For 12 crystals of space group P2_1/c, the mean nearest-neighbour distance, minimum direct gap and formation energy below were calculated with r2SCAN+rVV10 in the unnamed code. The mean atomic mass is not a calculated result but follows from the formula.

\begin{tabular}{lrrrr}
\hline
crystal & mean nearest-neighbour distance (Å) & minimum direct gap (eV) & formation energy (eV/atom) & mean atomic mass (u) \\
\hline
HgP4 & 2.243 & 0.8 & 0.02 & 65 \\
FeAsSe & 2.325 & 0.8 & -0.24 & 70 \\
PbHCl2 & 1.981 & 1.7 & -0.70 & 70 \\
ZnPb2H6 & 1.817 & 1.8 & 0.33 & 54 \\
ScAl2InO6 & 1.834 & 2.8 & -2.93 & 31 \\
ZnGe2H6 & 1.633 & 3.1 & 0.17 & 24 \\
SnHCl2 & 2.022 & 3.7 & -0.68 & 48 \\
MgH6C2 & 1.218 & 4.0 & -0.15 & 6 \\
ZrO2 & 2.088 & 4.2 & -3.81 & 41 \\
ZnH6C2 & 1.187 & 4.9 & -0.07 & 11 \\
SiHCl2 & 1.763 & 5.0 & -0.91 & 25 \\
HCCl2 & 1.434 & 5.6 & -0.35 & 21 \\
\hline
\end{tabular}

Averaged over the 3 crystals that contain carbon, the minimum direct gap is 4.8 eV. The remaining crystals average 2.7 eV. Mean atomic mass and minimum direct gap mostly move in opposite directions here. One exception: ZrO2 has a higher mean atomic mass than ZnGe2H6 (41 u against 24 u), while its minimum direct gap is larger (4.2 eV against 3.1 eV). Likewise, SiHCl2 has a higher mean atomic mass than MgH6C2 (25 u against 6 u), while its minimum direct gap is larger: 5.0 eV against 4.0 eV.